## Results for crystals that contain phosphorus: volume per atom, Young's modulus and Poisson's ratio

For 10 crystals that contain phosphorus, the following table gives the volume per atom, Young's modulus and Poisson's ratio as calculated with r2SCAN+D3(BJ) in the unnamed code.

```
crystal	volume per atom (Å³)	Young's modulus (GPa)	Poisson's ratio
In4AsP3 (Cm)	26.1	85	0.29
AlInAsP (P3m1)	23.9	96	0.28
Al3Ga2InP6 (P31m)	21.0	124	0.27
BeCdSn2P4 (I-4)	22.2	105	0.26
Al4AsP3 (Cm)	20.8	127	0.26
Cd2AsPSe6 (R3)	25.3	40	0.26
CdPSe3 (R-3)	24.7	41	0.26
Ga4AsP3 (Cm)	20.6	138	0.23
AsP3Te6 (Cm)	27.0	43	0.23
As3PTe6 (Cm)	27.9	49	0.21
```

- Comparing the volume per atom with the Poisson's ratio, we see no consistent pattern in this table.
- The series Al4AsP3 0.26, Ga4AsP3 0.23, In4AsP3 0.29 differs only in one element, taken from successive rows of one group, and the Poisson's ratio does not follow a single direction.
- The Poisson's ratio ranges from 0.21 for As3PTe6 to 0.29 for In4AsP3.
- The mean Poisson's ratio is 0.28 among the 3 crystals that contain indium and 0.24 among the others.